Calculated values of distance to the site's neighbours, substitution energy and change in volume per atom across bismuth-doped crystals

Using UPET 0.3.1 at the PET-OMat-S level, we calculated the distance to the site's neighbours, substitution energy and change in volume per atom of 11 bismuth-doped crystals. The results are tabulated below.

| crystal | crystal structure | defect | mean distance to neighbours (Å) | substitution energy (eV) | change in volume (%) |
|---|---|---|---|---|---|
| HgTe | zinc blende | Bi-doped, cell of 32 atoms | 3.06 | 0.5 | 1.75 |
| HfTi3CN3 | R3m | Bi-doped, cell of 32 atoms | 2.37 | 7.9 | 2.62 |
| CdSnAs2 | I-42d | Bi-doped, cell of 32 atoms | 2.81 | 1.0 | 1.24 |
| SnPbTeSe | R3m | Bi-doped, cell of 28 atoms | 3.18 | 1.2 | −0.27 |
| Zr2HfTiO8 | Pm | Bi-doped, cell of 48 atoms | 2.38 | 5.9 | 4.56 |
| Si2Ge13Sn | P3m1 | Bi-doped, cell of 48 atoms | 2.82 | 1.1 | 1.59 |
| WMo3N4 | P-3m1 | Bi-doped, cell of 32 atoms | 2.44 | 5.5 | 3.80 |
| SiSn | R3m | Bi-doped, cell of 30 atoms | 2.81 | 0.8 | 1.25 |
| Hf2SiC | Pmn2_1 | Bi-doped, cell of 32 atoms | 3.03 | 1.0 | 2.89 |
| ScTaO4 | P2/c | Bi-doped, cell of 24 atoms | 2.14 | 7.7 | 2.45 |
| Cd2GeSnO6 | R3 | Bi-doped, cell of 40 atoms | 2.21 | 2.5 | 5.34 |

Crystals with a larger distance to the site's neighbours generally have a lower substitution energy, although the trend is not without exceptions. For Bi-doped SnPbTeSe and Bi-doped SiSn the pattern is reversed: Bi-doped SnPbTeSe has the larger distance to the site's neighbours (3.18 Å vs 2.81 Å) but the higher substitution energy (1.2 eV vs 0.8 eV). The largest distance to the site's neighbours in the table belongs to Bi-doped SnPbTeSe, at 3.18 Å, and the smallest to Bi-doped ScTaO4, at 2.14 Å. Defect energies are given for neutral defects, with atoms exchanged with the pure elements.